### A table of bulk modulus, Debye temperature and density for crystals that contain aluminium

Here we have 6 crystals that contain aluminium, and for each one the table lists the bulk modulus, Debye temperature and density, all calculated with PET-MAD-S 1.6 in UPET.

```
crystal        structure  bulk modulus (GPa)  elastic Debye temperature (K)  density (g/cm³)
Al3In3Sb2AsP3       Amm2                  59                            298            4.466
TiAl              P4/mmm                 114                            561            3.861
Sc3Al2N5            C2/m                 212                            958            4.228
ScAl3N4            Pm-3m                 242                           1100            4.131
Al3Ga2AsP4            Cm                  76                            449            3.338
Al2InP3             P3m1                  74                            410            3.265
```

Of all the crystals here, ScAl3N4 gives the highest bulk modulus, 242 GPa, and Al3In3Sb2AsP3 the lowest bulk modulus, 59 GPa. The order by bulk modulus matches the order by Debye temperature exactly, from the first crystal to the last. Here's one grouping: 3 crystals that contain phosphorus, with a mean bulk modulus of 70 GPa, and the others, with a mean of 189 GPa.